This table covers 15 crystals that contain tellurium. Listed are band gap, density and effective electron mass, calculated at the LDA level with SIESTA.

| crystal | band gap (eV) | density (g/cm³) | electron mass (mₑ) |
|---|---|---|---|
| Zn2TeS (R3m) | 0.295 | 5.194 | 0.11 |
| Y2Ni2SiTe (R3m) | 0.414 | 6.686 | 0.56 |
| Sc2Ge2Te5 (P-3m1) | 0.455 | 5.936 | 0.46 |
| Cd4TeSe2S (Cm) | 0.455 | 5.716 | 0.06 |
| Li5GaTeN2 (P4/mmm) | 0.463 | 3.180 | 0.21 |
| Zn2Cd2Te3Se (R3m) | 0.565 | 5.806 | 0.06 |
| Zn4Te3Se (Amm2) | 0.869 | 5.894 | 0.10 |
| Cd2PbTe2Se (Imm2) | 0.965 | 6.084 | 0.30 |
| Zn3Te2Se (Imm2) | 1.100 | 5.651 | 0.08 |
| Zn5Te4Se (Cm) | 1.144 | 5.714 | 0.08 |
| Zn6Te5S (P31m) | 1.161 | 5.620 | 0.11 |
| Zn6TeSe5 (R3) | 1.247 | 5.474 | 0.09 |
| MgZnCdTeSe2 (Cmc2_1) | 1.259 | 5.096 | 0.12 |
| Rb2TeBr3Cl3 (Fmm2) | 1.593 | 4.078 | 0.34 |
| Mg6TeSe5 (R3) | 2.350 | 3.430 | 0.18 |

The data show no consistent pattern between band gap and effective electron mass. For Sc2Ge2Te5 and Li5GaTeN2, band gap is nearly equal at 0.455 eV and 0.463 eV, while effective electron mass differs clearly, 0.46 mₑ against 0.21 mₑ.

Whether each of these crystals can actually be made is not settled by calculations of this kind. Some of them exist only on paper.